**Calculated values of maximum atomic spin moment, density, degree of spin polarisation near the Fermi level and volume per atom for crystals of two elements**

We calculate the maximum atomic spin moment, density, degree of spin polarisation near the Fermi level and volume per atom of 7 crystals of two elements with PBEsol in Quantum ESPRESSO, and the table below gives the results.

<table>
<tr><th>crystal</th><th>structure</th><th>max. spin moment of an atom (μB)</th><th>density (g/cm³)</th><th>degree of spin polarisation (%)</th><th>volume per atom (Å³)</th></tr>
<tr><td>Ti2O3</td><td>R3m</td><td>0.45</td><td>4.449</td><td>15.17</td><td>10.7</td></tr>
<tr><td>FeNi3</td><td>P4/mmm</td><td>2.60</td><td>9.096</td><td>69.96</td><td>10.6</td></tr>
<tr><td>Ni4Rh</td><td>R-3m</td><td>0.80</td><td>9.970</td><td>61.56</td><td>11.2</td></tr>
<tr><td>NiAg</td><td>WC type</td><td>0.33</td><td>10.147</td><td>55.11</td><td>13.6</td></tr>
<tr><td>CoPd</td><td>P4/mmm</td><td>1.94</td><td>10.775</td><td>76.30</td><td>12.7</td></tr>
<tr><td>Ni3Au</td><td>Pmmm</td><td>0.66</td><td>12.784</td><td>77.30</td><td>12.1</td></tr>
<tr><td>Co2Ir</td><td>I4/mcm</td><td>1.75</td><td>13.154</td><td>37.77</td><td>13.0</td></tr>
</table>

Of all entries, Co2Ir shows the highest density (13.154 g/cm³) and Ti2O3 the lowest density (4.449 g/cm³). As a tendency, the table pairs a larger volume per atom with a higher density. NiAg and Ni3Au go against this tendency: NiAg has the larger volume per atom (13.6 Å³ against 12.1 Å³), yet its density is lower, 10.147 g/cm³ against 12.784 g/cm³. To obtain the density, the report divides the mean atomic mass (in u) by the volume per atom (in Å³) and multiplies by 1.6605, which yields g/cm³. We find nearly the same volume per atom for Ti2O3 and FeNi3, 10.7 Å³ and 10.6 Å³, while their values of density, 4.449 g/cm³ and 9.096 g/cm³, differ clearly.